Maximum gap near the Fermi level and maximum atomic spin moment across a set of point defects in crystals that contain oxygen

For this exercise we calculated the maximum gap near the Fermi level and maximum atomic spin moment of 7 point defects in crystals that contain oxygen with PBE+D3, using CP2K 2026.2, and collected the results in the table. Keep in mind that the geometries come from an r2SCAN relaxation carried out beforehand.

```
crystal,crystal structure,defect,max. gap near the Fermi level (eV),max. spin moment of an atom (μB)
MgCdC2O6,R-3,"Li-doped, cell of 40 atoms",3.71,0.070
ZnCdSiGeO6,R3,"Ga-doped, cell of 40 atoms",2.32,0.098
KNO3,R3m,"Ba-doped, cell of 35 atoms",2.92,0.118
Li3AsO4,Pmn2_1,"Cl-doped, cell of 32 atoms",2.47,0.436
BPO4,I-4,"B vacancy, cell of 47 atoms",6.31,0.621
AlHO2,Pa-3,"N-doped, cell of 32 atoms",3.73,0.840
SiGe3O8,C2,"Ge vacancy (site 2 of 2), cell of 23 atoms",1.74,0.944
```

Sorting the crystals by maximum atomic spin moment does not bring any order into the maximum gap near the Fermi level.